## Point defects in crystals that contain tellurium: distance to the site's neighbours and maximum gap near the Fermi level

The table lists the distance to the site's neighbours and maximum gap near the Fermi level of 17 point defects in crystals that contain tellurium, calculated with r2SCAN in the unnamed code.

```
crystal        crystal structure                             defect  mean distance to neighbours (Å)  max. gap near the Fermi level (eV)
Bi2TeO2                   I4/mmm         Se-doped, cell of 25 atoms                             3.71                                0.31
In3AgP2Te2                 P-4m2                             25% Ge                             2.60                                0.41
Ag2HgSiTe2Se2                 C2         Cu-doped, cell of 32 atoms                             2.56                                0.44
Ga2Te3                    I4_1md         Sb-doped, cell of 30 atoms                             2.64                                0.46
Ga2Te5                      I4/m         Pb-doped, cell of 56 atoms                             3.00                                0.55
Mg2Zn2Hg3Te7                  Cm         Ga-doped, cell of 28 atoms                             2.75                                0.63
ZnInAsTe                     R3m         Br-doped, cell of 28 atoms                             2.85                                0.63
GaCuTe2                    I-42d                             25% Ag                             2.74                                0.64
Ag2SiTe3                  Cmc2_1         Au-doped, cell of 36 atoms                             2.75                                0.71
Pb4TeS3                     Amm2         Br-doped, cell of 32 atoms                             3.22                                0.76
WMoTe4                         –  Cr-doped, sheet, cell of 36 atoms                             2.64                                0.88
Bi4Te3S3                       –  As-doped, sheet, cell of 20 atoms                             2.82                                0.94
ScSbTe2Se                      –  Pb-doped, sheet, cell of 35 atoms                             3.02                                1.11
In2CdTe4                     I-4         Sb-doped, cell of 35 atoms                             3.01                                1.21
Mg2Cd3Te3Se2                  Cm         Sb-doped, cell of 30 atoms                             2.78                                1.24
MgZn6Te7                     R3m         Al-doped, cell of 42 atoms                             2.69                                1.62
Ga2TeS2                   I4_1md          I-doped, cell of 30 atoms                             2.67                                1.97
```

The maximum gap near the Fermi level is largest for I-doped Ga2TeS2 (1.97 eV) and smallest for Se-doped Bi2TeO2 (0.31 eV). A clear trend of the distance to the site's neighbours with the maximum gap near the Fermi level is not found for these crystals. For the 3 crystals that contain sulfur, the mean maximum gap near the Fermi level is 1.22 eV. The rest have a mean of 0.77 eV.